**Density and volume per atom calculated for crystals of space group Immm that contain silicon**

Using GPAW 26.7.0, the density and volume per atom were calculated at the PBE level for 13 crystals of space group Immm that contain silicon, and the values are summarised in the following table. It should be borne in mind that the mean atomic mass is determined by the formula and not by the calculations.

```
crystal    mean atomic mass (u)  density (g/cm³)  volume per atom (Å³)
Co2NiSi6                  38.34            4.895                 13.01
Ru2MoSi6                  51.84            6.386                 13.48
SiSn3S8                   53.39            3.881                 22.84
TiSi2                     34.68            4.045                 14.23
CoPt2Si6                  68.62            7.518                 15.16
Hf2SiGeO8                 48.81            7.425                 10.92
HfSi2SnO8                 40.11            6.426                 10.37
Nb2MoSi6                  50.03            5.758                 14.43
ZrSiGe2O8                 32.71            5.306                 10.24
CoPd2Si6                  48.92            5.392                 15.07
TiTaSi2                   71.25            7.721                 15.32
Co2PdSi6                  43.64            5.188                 13.97
Co2PtSi6                  53.50            6.336                 14.02
```

Crystals with a higher mean atomic mass generally have a larger volume per atom as well. The comparison of Hf2SiGeO8 with TiSi2 runs counter to this trend. Although Hf2SiGeO8 has the higher mean atomic mass of the two (48.81 u against 34.68 u), its volume per atom is smaller (10.92 Å³ against 14.23 Å³). Co2PtSi6 also departs from the trend when compared with CoPd2Si6, as it combines a higher mean atomic mass (53.50 u versus 48.92 u) with a smaller volume per atom (14.02 Å³ versus 15.07 Å³). The mean atomic mass of SiSn3S8 (53.39 u) is close to that of Co2PtSi6 (53.50 u), whereas their volumes per atom differ appreciably (22.84 Å³ and 14.02 Å³).